A survey of elastic constant C11, elastic constant C33 and longitudinal speed of sound in crystals that contain vanadium

Using UPET with PET-MAD-S 1.6, the elastic constant C11, elastic constant C33 and longitudinal speed of sound were calculated for 10 crystals that contain vanadium, and the results are gathered in the table.

<table>
<tr><th>crystal</th><th>structure</th><th>C11 (GPa)</th><th>C33 (GPa)</th><th>longitudinal speed of sound (km/s)</th></tr>
<tr><td>TiVC2</td><td>P4/mmm</td><td>444</td><td>505.0</td><td>9.169</td></tr>
<tr><td>ZrV5CN5</td><td>P3m1</td><td>535</td><td>631.9</td><td>8.897</td></tr>
<tr><td>NbVCN</td><td>P3m1</td><td>530</td><td>624.8</td><td>8.329</td></tr>
<tr><td>V2SiC</td><td>R-3m</td><td>290</td><td>383.4</td><td>7.837</td></tr>
<tr><td>TaNb3VN5</td><td>R3m</td><td>342</td><td>332.1</td><td>6.272</td></tr>
<tr><td>Ta5VN6</td><td>P-6</td><td>469</td><td>619.5</td><td>6.146</td></tr>
<tr><td>TaVSi2</td><td>R-3m</td><td>248</td><td>192.6</td><td>5.656</td></tr>
<tr><td>TaVRu2</td><td>P4/mmm</td><td>352</td><td>304.9</td><td>4.800</td></tr>
<tr><td>VGe2B</td><td>P3m1</td><td>145</td><td>160.4</td><td>4.614</td></tr>
<tr><td>VAlGe2</td><td>R3m</td><td>102</td><td>109.0</td><td>4.011</td></tr>
</table>

- Among these crystals, TiVC2 has the highest longitudinal speed of sound at 9.169 km/s, while VAlGe2 has the lowest at 4.011 km/s.
- Broadly, crystals with a higher longitudinal speed of sound also tend to have a higher elastic constant C33.
- Still, there are departures from the trend, such as TiVC2 and NbVCN. Here TiVC2 has the higher longitudinal speed of sound, at 9.169 km/s against 8.329 km/s, while its elastic constant C33 is lower, at 505.0 GPa against 624.8 GPa.
- The 4 crystals that contain carbon have a mean longitudinal speed of sound of 8.558 km/s, compared with 5.250 km/s for the rest.